# Table of mean nearest-neighbour distance and surface energy for films with (100) faces

This page collects calculated mean nearest-neighbour distance and surface energy for 7 films with (100) faces. The calculations were carried out in LAMMPS at the EAM level.

| crystal | crystal structure | film | mean nearest-neighbour distance (Å) | surface energy (J/m²) |
|---|---|---|---|---|
| Ni3Pd2(100) | C2/m | 7.3 Å | 2.5254 | 1.8 |
| AlAg8(100) | I4/mmm | 12.8 Å | 2.8363 | 1.1 |
| Ni4Pd(100) | C2/m | 7.2 Å | 2.4639 | 1.8 |
| Pd3Pt2(100) | C2/m | 8.1 Å | 2.6695 | 2.0 |
| Au(100) | I4/mmm | 8.5 Å | 2.7102 | 1.5 |
| Ta8W(100) | I4/mmm | 19.6 Å | 2.8149 | 2.4 |
| AlCu3Pt4(100) | I4/mmm | 5.9 Å | 2.5832 | 2.3 |

No clear relation between surface energy and mean nearest-neighbour distance is seen in this table. For Ta8W(100), a surface energy of 2.4 J/m² is calculated, which is the highest in the table. The lowest surface energy is that of AlAg8(100), 1.1 J/m².